Below you will find 13 crystals that contain indium. Their mean nearest-neighbour distance, Poisson's ratio, elastic constant C44 and Debye temperature were calculated with MACE-MPA-0, and MACE 0.3.16 was the program used.

| crystal | structure | mean nearest-neighbour distance (Å) | Poisson's ratio | C44 (GPa) | elastic Debye temperature (K) |
|---|---|---|---|---|---|
| LiInS | P4/mmm | 2.57 | 0.341 | 1.81 | 185.93 |
| AlInAu6 | P4/mmm | 2.89 | 0.472 | 5.59 | 84.64 |
| GaInBiP | P3m1 | 2.63 | 0.378 | 14.78 | 146.70 |
| CaIn2SbP | P6_3mc | 2.82 | 0.296 | 21.60 | 217.51 |
| InBP2 | R3m | 2.13 | 0.358 | 23.89 | 292.07 |
| In4CoAu | R-3m | 2.68 | 0.324 | 27.42 | 210.27 |
| In2CdGeP4 | I-42m | 2.45 | 0.330 | 34.47 | 272.94 |
| AlIn2RuO6 | R-3 | 1.98 | 0.321 | 53.79 | 448.34 |
| Zn2GaIn3O8 | R-3m | 2.07 | 0.314 | 55.20 | 437.06 |
| Al2Ga3InN6 | P3m1 | 1.95 | 0.264 | 74.25 | 596.84 |
| LuGa2InO6 | P-3m1 | 2.01 | 0.308 | 100.46 | 462.66 |
| YScInN3 | I4mm | 2.27 | 0.234 | 109.23 | 548.80 |
| Sc3InN4 | Pm-3m | 2.28 | 0.202 | 151.02 | 741.12 |

As a general pattern, the Debye temperature tends to be higher where the elastic constant C44 is higher. Some crystals may not follow it. Exceptions do occur, such as AlInAu6 compared with LiInS. With 5.59 GPa against 1.81 GPa, AlInAu6 has the higher elastic constant C44, but its Debye temperature (84.64 K) is lower than that of LiInS (185.93 K).

These results do not tell us which of the crystals can be made. Some of them have only ever existed on paper.